### Distance to the site's neighbours, gap between filled and empty levels and change in volume per atom of point defects in crystals that contain caesium

For 10 point defects in crystals that contain caesium, the table gives the distance to the site's neighbours, gap between filled and empty levels and change in volume per atom as obtained from PBEsol calculations carried out with VASP.

```
crystal      crystal structure                                            defect  mean distance to neighbours (Å)  gap between filled and empty levels (eV)  change in volume (%)
Cs2LiInCl6               Fm-3m                                           16.7% O                             2.01                                      0.00                -5.306
Cs2P3                     Fmmm                                          12.5% Sr                             3.29                                      0.00                -3.740
Cs2NaAlCl6               Fm-3m                        Li-doped, cell of 40 atoms                             2.70                                      4.08                -1.668
CsF                  rock salt                        Rb-doped, cell of 32 atoms                             2.89                                      5.35                -0.997
Cs2InAgCl6               Fm-3m                        Mg-doped, cell of 40 atoms                             2.52                                      0.00                 0.119
CsCdBr3               P6_3/mmc                        Au-doped, cell of 30 atoms                             2.77                                      0.32                 0.158
CsIn2Ag2As3              P-4m2  25% Sn, −0.75% biaxial strain in the (001) plane                             3.00                                      0.00                 0.544
Cs6BrCl5                  Cmmm                                            10% Se                             3.62                                      0.00                 1.287
Cs2YAgCl6                Fm-3m                        Te-doped, cell of 30 atoms                             2.83                                      0.26                 2.143
CsCaF3        cubic perovskite                        Bi-doped, cell of 35 atoms                             2.39                                      0.37                 2.678
```

If the crystals are sorted by distance to the site's neighbours, their gap between filled and empty levels shows no clear pattern.